A table of sheets that contain tellurium with their ionisation energy, minimum direct gap and electron affinity

For 8 sheets that contain tellurium, the ionisation energy, minimum direct gap and electron affinity given below were calculated with PBEsol+D3(BJ) using SIESTA 5.4.2. Each crystal structure had been relaxed with PBE+D3(BJ) beforehand.

<table>
<tr><th>crystal</th><th>form</th><th>ionisation energy (eV)</th><th>minimum direct gap (eV)</th><th>electron affinity (eV)</th></tr>
<tr><td>Sb2Te2Se</td><td>3 layers</td><td>4.7</td><td>0.27</td><td>4.433</td></tr>
<tr><td>BiSb5Te9</td><td>single layer</td><td>5.0</td><td>0.96</td><td>4.243</td></tr>
<tr><td>BiSbTe3</td><td>single layer</td><td>5.1</td><td>1.06</td><td>4.226</td></tr>
<tr><td>BiSb3Te4Se2</td><td>single layer</td><td>5.1</td><td>1.04</td><td>4.373</td></tr>
<tr><td>BiSbTe2Se</td><td>single layer</td><td>5.4</td><td>1.18</td><td>4.468</td></tr>
<tr><td>Bi2Te2S</td><td>single layer</td><td>5.5</td><td>1.28</td><td>4.480</td></tr>
<tr><td>BiSbTeSe2</td><td>single layer</td><td>5.7</td><td>1.21</td><td>4.732</td></tr>
<tr><td>In8Te2Se5S</td><td>single layer</td><td>5.9</td><td>1.58</td><td>4.298</td></tr>
</table>

In8Te2Se5S has the largest minimum direct gap in the table, 1.58 eV, and Sb2Te2Se the smallest, 0.27 eV. A higher ionisation energy tends to go with a larger minimum direct gap in this table. For BiSbTeSe2 and Bi2Te2S, the ionisation energy is 5.7 eV and 5.5 eV, and the minimum direct gap is 1.21 eV and 1.28 eV. Here the crystal with the higher ionisation energy has the smaller minimum direct gap, against the tendency.